**A table of density of states near the Fermi level and work function for films with (110) faces**

We calculated the density of states near the Fermi level and work function of 7 films with (110) faces with RPBE in PySCF, and the results are listed below. For the geometry, we relied on structures that had already been relaxed with PBEsol.

| crystal | crystal structure | film | DOS within 0.2 eV of the Fermi level (states/eV per atom) | work function (eV) |
|---|---|---|---|---|
| La(110) | fcc | 10.9 Å | 1.4 | 2.7 |
| Li(110) | – | 10 Å, Li at the surface | 0.5 | 3.5 |
| LiPb(110) | – | 10 Å, Pb at the surface | 0.5 | 4.2 |
| Sn(110) | I4_1/amd | 8.2 Å | 0.6 | 4.3 |
| TaNb(110) | CsCl type | 13.9 Å | 1.3 | 4.7 |
| W(110) | bcc | 8.9 Å | 0.7 | 4.8 |
| Ta(110) | bcc | 11.6 Å | 1.3 | 4.8 |

The work function does not follow the density of states near the Fermi level in any obvious way across this set of crystals.